Table of volume per atom and formation energy for crystals of space group P1 that contain nitrogen

The table below gives the volume per atom and formation energy of 15 crystals of space group P1 that contain nitrogen, all calculated with r2SCAN in the unnamed code.

| crystal | volume per atom (Å³) | formation energy (eV/atom) |
|---|---|---|
| B3PC6N2 | 6.662 | 0.044 |
| AlIn5SbAs3N2 | 23.341 | -0.193 |
| In4As2PN | 24.086 | -0.195 |
| Ga3In2AsN4 | 14.807 | -0.273 |
| AlIn5SbAs3PN | 25.430 | -0.280 |
| YGa9In2N12 | 12.543 | -0.577 |
| Y2Ga9InN12 | 12.726 | -0.689 |
| Ta5NbCN2 | 13.450 | -0.938 |
| SiGe3N4O2 | 13.272 | -0.948 |
| Mg4Si2GeSnN8 | 11.643 | -0.969 |
| TiGe3N4O2 | 14.569 | -0.976 |
| TiTaNbCN2 | 11.333 | -1.037 |
| Y2Al2GaInN6 | 13.535 | -1.204 |
| YSc2Al2InN6 | 13.467 | -1.466 |
| Ti3GeN4O2 | 15.843 | -1.665 |

At one end of the range stands B3PC6N2, with a formation energy of 0.044 eV/atom. At the other stands Ti3GeN4O2, with -1.665 eV/atom. Across the table, the volume per atom does not follow the formation energy in any evident way. Among the entries, 3 crystals contain phosphorus. Their mean formation energy is -0.144 eV/atom, while that of the others is -0.911 eV/atom.